Listed below are the volume per atom and density of 12 elemental crystals. The numbers come from calculations with revPBE+D4 as the method and VASP as the code.

\begin{tabular}{lrrr}
\hline
crystal & structure & volume per atom (Å³) & density (g/cm³) \\
\hline
Gd & hcp & 33.11 & 7.89 \\
Sb & I4/mmm & 25.86 & 7.82 \\
C & diamond & 5.59 & 3.57 \\
Zn & bcc & 14.61 & 7.43 \\
Sn & C2/m & 26.48 & 7.44 \\
Mg & P6\_3/mmc & 23.06 & 1.75 \\
Zr & hcp & 23.30 & 6.50 \\
Ge & diamond & 22.95 & 5.25 \\
Ge & Cmmm & 18.34 & 6.58 \\
K & bcc & 75.47 & 0.86 \\
As & Pm-3m & 19.03 & 6.54 \\
Si & I4\_1/amd & 14.43 & 3.23 \\
\hline
\end{tabular}

No crystal here exceeds Gd in density, which reaches 7.89 g/cm³, and none falls below K, which comes to 0.86 g/cm³. Between the volume per atom and the density, no consistent trend can be seen here. A crystal's density is set by how heavy its atoms are on average and how much room each one takes. Taking the mean atomic mass in u over the volume per atom in Å³ and multiplying by 1.6605 yields the density in g/cm³. Close agreement in volume per atom between Zn and Si, at 14.61 Å³ and 14.43 Å³, is not matched in density, which comes to 7.43 g/cm³ and 3.23 g/cm³ respectively.